## Density, volume per atom and formation energy across crystals that contain tantalum

The table below lists 15 crystals that contain tantalum with their density, volume per atom and formation energy, all calculated with LDA in ABINIT 10.8.3.

```
crystal     structure  density (g/cm³)  volume per atom (Å³)  formation energy (eV/atom)
KLiTaNbO6       F-43m            5.732                 12.05                     -2.8976
Ta2PbO6         P-31m            8.866                 13.84                     -2.8620
TaAlGe2O8       I-4m2            6.550                 10.17                     -2.5242
HfTaC2         P4/mmm           14.194                 11.22                     -0.9216
TaNbMo2       Heusler           12.113                 15.96                     -0.1666
Zr2TaC2N        P-3m1            9.607                 11.56                     -1.3356
NaLiTa2O6        Cmmm            7.271                 11.14                     -2.9922
TaNbRu2        P4/mmm           12.963                 15.24                     -0.2634
TaN           WC type           15.627                 10.36                     -1.6322
Ta3Sn           Pm-3n           15.518                 17.70                     -0.0697
Ta2NbN3         P-6m2           13.217                 10.40                     -1.6181
TaVN2           P-6m2           11.554                  9.34                     -1.5800
TaAl             Cmmm           10.871                 15.88                     -0.2282
TaAlSiGeO8      I-4m2            6.200                  9.74                     -2.8671
TaNbIr6         Fm-3m           20.632                 14.36                     -0.6630
```

- Crystals with a higher formation energy mostly have a larger volume per atom as well, although this is a tendency rather than a strict rule.
- An exception appears with TaVN2 and KLiTaNbO6. The volume per atom of TaVN2 is smaller (9.34 Å³, against 12.05 Å³ for KLiTaNbO6), even though TaVN2 has the higher formation energy (-1.5800 eV/atom, against -2.8976 eV/atom).
- Ta3Sn has the highest formation energy of the table, -0.0697 eV/atom. At the other end is NaLiTa2O6, with -2.9922 eV/atom.